Calculations with r2SCAN+rVV10 in VASP 6.6.1 gave the band gaps of 10 crystals of space group Cmmm. The table shows the results. A separate relaxation with PBE+D3(BJ) gave the crystal structures used here. The formula alone gives the mean atomic mass. No calculation is needed for it.

| crystal | band gap (eV) | mean atomic mass (u) |
|---|---|---|
| AlCuF4 | 0.88 | 27.75 |
| AlCuCl4 | 1.68 | 38.72 |
| TaSbF8 | 2.69 | 45.47 |
| Co3Ni2Si3Ge2 | 0.00 | 52.37 |
| TaBiF8 | 3.43 | 54.19 |
| GaAuCl4 | 0.34 | 68.08 |
| AlCuBr4 | 0.86 | 68.36 |
| SbBr4 | 0.00 | 88.28 |
| Ni2Pt3Si3Ge2 | 0.00 | 93.21 |
| GaAuBr4 | 0.00 | 97.72 |

The band gap tends to fall as the mean atomic mass rises. When the mean atomic mass is higher, the band gap is mostly smaller. An exception is TaBiF8. Its mean atomic mass of 54.19 u is higher than the 27.75 u of AlCuF4. Its band gap of 3.43 eV is larger than the 0.88 eV of AlCuF4.

The mean band gap is 2.33 eV for the 3 crystals that contain fluorine. It is 0.41 eV for the remaining ones. The series AlCuF4 0.88 eV, AlCuCl4 1.68 eV, AlCuBr4 0.86 eV changes one element down a group. Its band gap follows no single direction.